Films that contain oxygen: ionisation energy, electron affinity and band gap

Here are 10 films that contain oxygen, and for each one we've got the ionisation energy, electron affinity and band gap, computed with LAK using VASP 6.6.1. All structures had already been relaxed with r2SCAN before these calculations.

| crystal | crystal structure | film | ionisation energy (eV) | electron affinity (eV) | band gap (eV) |
|---|---|---|---|---|---|
| LiBO2(010) | P2_1/c | 6.6 Å | 6.8 | 0.9 | 5.87 |
| TiO2(10-11) | P6_222 | 7.8 Å | 8.3 | 4.4 | 3.93 |
| YAsO4(001) | I4_1/a | 11.1 Å | 7.8 | 3.1 | 4.70 |
| NaNO2(010) | Imm2 | 5.4 Å | 6.8 | 3.8 | 2.99 |
| KClO3(11-20) | R3m | 11.4 Å | 6.9 | 0.9 | 5.95 |
| LaCuO2(11-20) | R-3m | 7.6 Å | 3.8 | 1.6 | 2.25 |
| Li2GeO3(100) | Cmc2_1 | 4.8 Å | 6.4 | 1.9 | 4.47 |
| LuOF(0001) | R-3m | 6.2 Å | 6.8 | 2.1 | 4.75 |
| TaAlO4(110) | I4_1md | 6.9 Å | 8.4 | 4.3 | 4.06 |
| SnO2(001) | Pbcn | 5.3 Å | 7.6 | 6.2 | 1.46 |

Crystals with a larger band gap mostly have a smaller electron affinity. YAsO4(001) and LaCuO2(11-20) don't follow the trend. The band gap of YAsO4(001) is 4.70 eV, that of LaCuO2(11-20) 2.25 eV, yet YAsO4(001) has the larger electron affinity: 3.1 eV against 1.6 eV.